The following table gives the mean nearest-neighbour distance and energy above the bulk of 9 sheets that contain selenium. Every value in it was calculated with r2SCAN+D3(BJ) in VASP.

```
crystal               form  mean nearest-neighbour distance (Å)  energy above the bulk (J/m²)
Bi2Sb4Te3Se6      2 layers                                2.863                         0.315
HfSnTe2Se2        2 layers                                2.734                         0.302
ZrHf4Se10         2 layers                                2.664                         0.368
WMoSe4            2 layers                                2.527                         0.466
PtSn2Se5S         2 layers                                2.505                         0.309
AlSe          single layer                                2.447                         0.224
Zn3SiSe       single layer                                2.436                         0.402
Ga2SeS            2 layers                                2.393                         0.272
NbGaSe2S2     single layer                                2.390                         0.337
```

If we sort the table by energy above the bulk, AlSe comes at one end with 0.224 J/m² and WMoSe4 at the other with 0.466 J/m². A plot of mean nearest-neighbour distance against energy above the bulk for these crystals would show no clear trend.